**On the density of states near the Fermi level, maximum atomic spin moment and degree of spin polarisation near the Fermi level of crystals that contain manganese**

In this section we turn to 8 crystals that contain manganese, whose density of states near the Fermi level, maximum atomic spin moment and degree of spin polarisation near the Fermi level were calculated with AM05 using SIESTA 5.4.2 and are set out in the table below. Before these calculations were made, the structures had been relaxed with a different method, PBEsol. The column of mean atomic masses is derived from the formulae and does not depend on the calculations.

\begin{tabular}{lrrrr}
\hline
crystal & DOS within 0.2 eV of the Fermi level (states/eV per atom) & mean atomic mass (u) & max. spin moment of an atom (μB) & degree of spin polarisation (\%) \\
\hline
MnFeCo3Pt3 (P4mm) & 1.1 & 109.1 & 2.874 & 4.62 \\
MnFe3Pd2Pt2 (Pmmm) & 1.1 & 103.2 & 3.202 & 42.40 \\
Mn2PdPt (Pmmm) & 0.5 & 102.8 & 3.813 & 29.55 \\
MnFeCo3Pd3 (P4mm) & 1.0 & 75.9 & 3.144 & 34.02 \\
ZrMnGa2 (Cmmm) & 0.6 & 71.4 & 2.671 & 1.79 \\
Mn5FeSn2 (Amm2) & 0.9 & 71.0 & 1.719 & 27.43 \\
MnFeCo3Ni3 (P4mm) & 1.3 & 58.0 & 2.579 & 4.03 \\
NbMnO4 (I-4m2) & 0.2 & 35.3 & 3.527 & 73.23 \\
\hline
\end{tabular}

The largest maximum atomic spin moment in the table belongs to Mn2PdPt and the smallest to Mn5FeSn2, the two values being 3.813 μB and 1.719 μB. Comparing the maximum atomic spin moment with the degree of spin polarisation near the Fermi level, one finds that the two mostly rise together, a larger maximum atomic spin moment going with a higher degree of spin polarisation near the Fermi level in most of the table. The tendency does not hold everywhere. Compared with MnFe3Pd2Pt2, Mn2PdPt has the larger maximum atomic spin moment (3.813 μB against 3.202 μB) but a degree of spin polarisation near the Fermi level that is lower, 29.55 % against 42.40 %. Grouping the crystals shows a mean maximum atomic spin moment of 3.386 μB for the 3 that contain palladium, set against 2.674 μB for all the others.